# A comparison of density of states near the Fermi level and Fermi velocity among crystals that contain copper

For 11 crystals that contain copper, the density of states near the Fermi level and Fermi velocity were calculated with TPSS using VASP, and the results are collected in the following table. Before these calculations, the structures were relaxed with a different method, PBEsol. The mean atomic mass given in the table is not a calculated result but follows directly from the chemical formula.

| crystal | structure | mean atomic mass (u) | DOS within 0.2 eV of the Fermi level (states/eV per atom) | mean Fermi velocity (×10⁵ m/s) |
|---|---|---|---|---|
| Ti2CuRu | P4/mmm | 65.09 | 0.950 | 2.7 |
| VCuSeS | Pmm2 | 56.38 | 0.271 | 2.8 |
| VCuSeO | Pmm2 | 52.36 | 0.525 | 2.9 |
| Nb2CuRu | P4/mmm | 87.61 | 0.770 | 3.3 |
| Cu2IN | C2 | 67.00 | 0.677 | 3.4 |
| Cu2AgIr | C2/m | 106.80 | 0.658 | 4.0 |
| CuPtS2 | P-3m1 | 80.69 | 0.498 | 5.2 |
| NiCuAuSn | F-43m | 109.48 | 0.451 | 7.3 |
| InCuPb2 | P4/mmm | 148.19 | 0.415 | 9.8 |
| CuAuSn2 | P-3m1 | 124.48 | 0.319 | 11.5 |
| InCuAg2 | P4/mmm | 98.53 | 0.284 | 11.7 |

- At 11.7 ×10⁵ m/s, the Fermi velocity of InCuAg2 is highest among these crystals, and at 2.7 ×10⁵ m/s, that of Ti2CuRu is lowest.
- The Fermi velocity and the mean atomic mass broadly rise together. Where the Fermi velocity is higher, the mean atomic mass is usually higher too.
- The trend does not hold for every pair. For VCuSeO the Fermi velocity is 2.9 ×10⁵ m/s, higher than the 2.7 ×10⁵ m/s of Ti2CuRu, but the mean atomic mass of VCuSeO is 52.36 u, which is lower than the 65.09 u found for Ti2CuRu.